Table of band gap and lattice parameter a for crystals of space group P6_3mc that contain selenium

Listed are 15 crystals of space group P6_3mc that contain selenium with their band gap and lattice parameter a, all calculated with r2SCAN+D3(BJ) as implemented in VASP.

\begin{tabular}{lrr}
\hline
crystal & band gap (eV) & a (Å) \\
\hline
AlSe & 1.49 & 3.7391 \\
SnSeS & 1.07 & 3.7433 \\
In2SeS & 1.06 & 3.9456 \\
MoSeS & 0.91 & 3.2342 \\
MoTeSe & 0.79 & 3.4175 \\
SnSe2 & 0.77 & 3.8211 \\
GaInTeSe & 0.36 & 4.0315 \\
HfTeSe & 0.32 & 3.7677 \\
ZrTeSe & 0.24 & 3.8065 \\
TaSe2 & 0.00 & 3.4501 \\
PtTeSe & 0.00 & 3.7512 \\
NiSe2 & 0.00 & 3.5181 \\
TiSe2 & 0.00 & 3.5362 \\
SnTeSe & 0.00 & 3.9922 \\
TiSeS & 0.00 & 3.4649 \\
\hline
\end{tabular}

The band gap and the lattice parameter a show no clear relation in this table.